The table below lists the degree of spin polarisation near the Fermi level, maximum atomic spin moment, density of states near the Fermi level and Fermi velocity of 9 elemental crystals, all calculated with PBEsol in Elk. The crystal structures used here had been relaxed beforehand with PBE.

```json
[
  {"crystal": "Nd (bcc)", "degree of spin polarisation (%)": 84.0, "max. spin moment of an atom (μB)": 3.504, "DOS within 0.2 eV of the Fermi level (states/eV per atom)": 8.20, "mean Fermi velocity (×10⁵ m/s)": 1.0},
  {"crystal": "Fe (bcc)", "degree of spin polarisation (%)": 47.2, "max. spin moment of an atom (μB)": 2.201, "DOS within 0.2 eV of the Fermi level (states/eV per atom)": 0.97, "mean Fermi velocity (×10⁵ m/s)": 4.0},
  {"crystal": "Ni (bcc)", "degree of spin polarisation (%)": 69.2, "max. spin moment of an atom (μB)": 0.595, "DOS within 0.2 eV of the Fermi level (states/eV per atom)": 1.79, "mean Fermi velocity (×10⁵ m/s)": 2.5},
  {"crystal": "Sm (hcp)", "degree of spin polarisation (%)": 85.5, "max. spin moment of an atom (μB)": 5.825, "DOS within 0.2 eV of the Fermi level (states/eV per atom)": 8.13, "mean Fermi velocity (×10⁵ m/s)": 0.6},
  {"crystal": "Co (bcc)", "degree of spin polarisation (%)": 80.2, "max. spin moment of an atom (μB)": 1.790, "DOS within 0.2 eV of the Fermi level (states/eV per atom)": 1.53, "mean Fermi velocity (×10⁵ m/s)": 3.1},
  {"crystal": "Ir (bcc)", "degree of spin polarisation (%)": 14.0, "max. spin moment of an atom (μB)": 0.465, "DOS within 0.2 eV of the Fermi level (states/eV per atom)": 1.89, "mean Fermi velocity (×10⁵ m/s)": 3.7},
  {"crystal": "Co (hcp)", "degree of spin polarisation (%)": 64.1, "max. spin moment of an atom (μB)": 1.675, "DOS within 0.2 eV of the Fermi level (states/eV per atom)": 0.89, "mean Fermi velocity (×10⁵ m/s)": 3.3},
  {"crystal": "Mn (bcc)", "degree of spin polarisation (%)": 46.3, "max. spin moment of an atom (μB)": 0.752, "DOS within 0.2 eV of the Fermi level (states/eV per atom)": 2.07, "mean Fermi velocity (×10⁵ m/s)": 2.7},
  {"crystal": "Co (fcc)", "degree of spin polarisation (%)": 73.4, "max. spin moment of an atom (μB)": 1.685, "DOS within 0.2 eV of the Fermi level (states/eV per atom)": 1.19, "mean Fermi velocity (×10⁵ m/s)": 3.7}
]
```

Of all the crystals in the table, Sm has the largest maximum atomic spin moment, 5.825 μB, and Ir the smallest, 0.465 μB. In most of the table, the degree of spin polarisation near the Fermi level grows with the maximum atomic spin moment, so that a larger maximum atomic spin moment tends to come with a higher degree of spin polarisation near the Fermi level.

Fe and Ni go against the tendency. Although the maximum atomic spin moment of Fe is larger (2.201 μB versus 0.595 μB), its degree of spin polarisation near the Fermi level is lower than that of Ni (47.2 % versus 69.2 %). The 6 crystals that have the bcc structure have a mean maximum atomic spin moment of 1.551 μB, the others one of 3.062 μB.